Minimum direct gap, elastic constant C11 and bulk modulus of crystals that contain aluminium

Here you will find calculated values of the minimum direct gap, elastic constant C11 and bulk modulus for 13 crystals that contain aluminium. The calculations were done with PBEsol+D3(BJ) in SIESTA 5.4.2. The mean atomic mass needs no calculation. It is given by the formula of each crystal.

| crystal | minimum direct gap (eV) | mean atomic mass (u) | C11 (GPa) | bulk modulus (GPa) |
|---|---|---|---|---|
| AlHgAsSe (R3m) | 0.49 | 95.4 | 98.7 | 67 |
| AlSb (zinc blende) | 1.75 | 74.4 | 84.6 | 58 |
| AlInAs2 (P3m1) | 0.71 | 72.9 | 112.8 | 68 |
| AlIn5P6 (P3m1) | 1.08 | 65.6 | 119.0 | 73 |
| AlGa2As3 (P3m1) | 0.95 | 65.2 | 138.6 | 74 |
| Al2SbAs (R3m) | 0.59 | 62.7 | 115.6 | 64 |
| ZnAlAsSe (R3m) | 1.68 | 61.6 | 120.3 | 70 |
| AlInP2 (P3m1) | 1.72 | 50.9 | 130.6 | 78 |
| InAlN2 (P3m1) | 1.05 | 42.5 | 262.1 | 163 |
| Al2SeS (R3m) | 2.39 | 41.2 | 105.4 | 38 |
| Al5As2P3 (I-4m2) | 1.40 | 37.8 | 149.3 | 83 |
| LuAl3O6 (R3) | 5.02 | 35.2 | 394.5 | 202 |
| Al2O3 (R-3c) | 6.12 | 20.4 | 464.7 | 243 |

Crystals with a higher elastic constant C11 mostly have a higher bulk modulus as well, though not in every case. Not every pair follows the trend. AlGa2As3, whose elastic constant C11 is higher than that of AlInP2 (138.6 GPa versus 130.6 GPa), has a bulk modulus of 74 GPa, which is lower than the 78 GPa found for AlInP2. The highest elastic constant C11 in the table belongs to Al2O3, at 464.7 GPa. The lowest belongs to AlSb, at 84.6 GPa.